This table gives calculated values of the formation energy, mean nearest-neighbour distance and density for 11 crystals that contain arsenic. All calculations were carried out with LDA in SIESTA.

```
crystal,structure,formation energy (eV/atom),mean nearest-neighbour distance (Å),density (g/cm³)
Al3AsPN,P3m1,-0.6393,2.150,3.207
BeGeAs2,R3m,-0.0768,2.283,4.965
ZnSnAsP,I2_12_12_1,-0.1030,2.421,5.134
ZnSnAsP,R3m,-0.0789,2.441,5.151
GaAlAs2,P3m1,-0.4087,2.445,4.532
Al3Ga2InAs6,Pm,-0.3858,2.450,4.667
Al3GaIn2As6,Cm,-0.3599,2.468,4.771
In4As3P,I-42m,-0.2241,2.577,5.473
In4As3P,I2_12_12_1,-0.2242,2.584,5.473
In3SbAs2,I-4m2,-0.1631,2.668,5.709
Sr4As2O,I4/mmm,-1.8911,2.684,4.718
```

As the density becomes higher, the formation energy mostly becomes higher too, with some exceptions. The trend does not hold everywhere. Compare In4As3P (I-42m) and BeGeAs2, with a density of 5.473 g/cm³ and 4.965 g/cm³ respectively. Although In4As3P (I-42m) has the higher density, its formation energy of -0.2241 eV/atom is lower than the -0.0768 eV/atom found for BeGeAs2.